## Band gaps for a set of crystals that contain sulfur

Table contents: band gaps of 14 crystals that contain sulfur, from LDA calculations performed with FLEUR MaX-R8.1. Crystal structures were relaxed beforehand with HSE06. The mean atomic masses listed are formula-based values, not calculation results.

| crystal | mean atomic mass (u) | band gap (eV) |
|---|---|---|
| Mg2SeS (P-4m2) | 39.9 | 2.599 |
| LiGaSeS (I2_12_12_1) | 46.9 | 2.380 |
| MgZnS2 (P3m1) | 38.5 | 2.192 |
| Al3CuP2S2 (P-4m2) | 33.8 | 1.214 |
| SnS2 (Fd-3m) | 60.9 | 1.084 |
| AlGaAg2S4 (P3m1) | 55.1 | 0.864 |
| GaCuS2 (I-42d) | 49.3 | 0.699 |
| GaCuS2 (R-3m) | 49.3 | 0.470 |
| GaCuTeS (Cc) | 73.2 | 0.406 |
| ZnAg2SnS4 (I-4) | 66.0 | 0.388 |
| PbS (rock salt) | 119.6 | 0.292 |
| Sn4TeSeS6 (R3m) | 72.8 | 0.245 |
| TiCu2HgS4 (I-42m) | 63.0 | 0.232 |
| ZnCuAgSnS4 (I-4) | 60.5 | 0.162 |

In most cases the band gap is smaller where the mean atomic mass is higher. GaCuTeS deviates from this trend: its mean atomic mass (73.2 u) exceeds that of ZnCuAgSnS4 (60.5 u), yet its band gap (0.406 eV) is larger than that of ZnCuAgSnS4 (0.162 eV). Mean band gap: 1.741 eV for the 3 crystals that contain selenium, 0.728 eV for the rest.